Elastic constant C13, elastic constant C11 and volume per atom of crystals that contain boron, calculated values

The table below lists the elastic constant C13, elastic constant C11 and volume per atom of 9 crystals that contain boron. I calculated all values with PET-OMat-S in UPET.

```
crystal,structure,C13 (GPa),C11 (GPa),volume per atom (Å³)
In4BSb5,R3m,26.3,61,32.784
BSbP2,R3m,-5.2,148,19.654
GaIn2B2P5,R3m,55.6,117,18.935
Ti6Sn2B,P-62m,81.1,202,17.007
Ti2SnB,P6_3/mmc,53.8,214,16.163
Al3Ga4BAs4N4,P3m1,52.8,154,16.077
Pt5B,I4/mmm,218.9,199,14.640
La2Pt3Ru3B4,P6/mmm,153.1,307,14.200
Al2InB2N5,R3m,99.9,220,9.730
```

I find the largest volume per atom for In4BSb5 (32.784 Å³) and the smallest for Al2InB2N5 (9.730 Å³). The volume per atom and the elastic constant C11 tend to move in opposite directions: where the volume per atom is larger, the elastic constant C11 is mostly lower. The tendency does not hold for Ti6Sn2B and Al3Ga4BAs4N4: although the volume per atom of Ti6Sn2B (17.007 Å³) is larger than that of Al3Ga4BAs4N4 (16.077 Å³), the elastic constant C11 of Ti6Sn2B (202 GPa) is higher than that of Al3Ga4BAs4N4 (154 GPa). Comparing Ti2SnB with Pt5B gives another exception: although Ti2SnB has the larger volume per atom, 16.163 Å³ against 14.640 Å³, its elastic constant C11 (214 GPa) is higher than that of Pt5B (199 GPa). Some of these crystals exist only on paper, and calculations like mine do not show which of them can be made.